### Calculation of minimum direct gap and electron affinity for films with (100) faces that contain oxygen

The minimum direct gap and electron affinity of 10 films with (100) faces that contain oxygen were obtained from PBE calculations performed with CP2K and are collected in the table. All structures had been relaxed previously, using PBEsol.

| crystal | crystal structure | film | minimum direct gap (eV) | electron affinity (eV) |
|---|---|---|---|---|
| Mg3Zn2O5(100) | C2/m | 17.3 Å | 0.2 | 4.0 |
| Bi2Se2O(100) | P4/nmm | 8.1 Å | 1.0 | 4.5 |
| RbTlO(100) | P4/nmm | 5.1 Å | 1.5 | 2.3 |
| LaCuSeO(100) | P4/nmm | 8.0 Å | 1.6 | 2.0 |
| Mg3Zn2HgO6(100) | C2 | 4.9 Å | 1.7 | 4.3 |
| TiSnO4(100) | I-4m2 | 5.8 Å | 2.2 | 4.3 |
| LiGeBO4(100) | I-4 | 6.8 Å | 2.5 | 3.4 |
| ZrTiO4(100) | I-4m2 | 5.8 Å | 2.8 | 4.1 |
| LaYV2O8(100) | I-4m2 | 10.9 Å | 3.0 | 4.3 |
| ZrHfO4(100) | I-4m2 | 8.0 Å | 4.4 | 2.9 |

The minimum direct gap ranges from 0.2 eV for Mg3Zn2O5(100) to 4.4 eV for ZrHfO4(100). For the crystals listed, the electron affinity does not follow the minimum direct gap in any evident way.